# Calculated minimum direct gaps of crystals of space group R3 that contain oxygen

This section turns to 10 crystals of space group R3 that contain oxygen, whose minimum direct gaps were computed with LDA as implemented in FLEUR and are listed in the table that follows. The calculations start from crystal structures that had already been relaxed with PBEsol. It should be kept in mind that the mean atomic mass is determined by the formula and is not an outcome of the calculations.

```
crystal    minimum direct gap (eV)  mean atomic mass (u)
Al3InO6                       3.71                    29
BaTiFe2O6                     0.57                    39
Y3AlO6                        4.61                    39
Na2NbBiO6                     1.58                    44
HfZn2SiO6                     3.62                    43
HfZn2SnO6                     2.66                    52
HfZn2GeO6                     3.05                    48
La5YO9                        3.88                    62
KLiNb2O6                      2.73                    33
GaIn3O6                       1.41                    51
```

Of all the crystals listed, Y3AlO6 shows the largest minimum direct gap (4.61 eV), while the smallest minimum direct gap belongs to BaTiFe2O6 (0.57 eV). In this table, the minimum direct gap and the mean atomic mass do not appear to be related in any clear way. The calculations do not indicate whether every crystal listed here can be made, and some of them are so far known only on paper.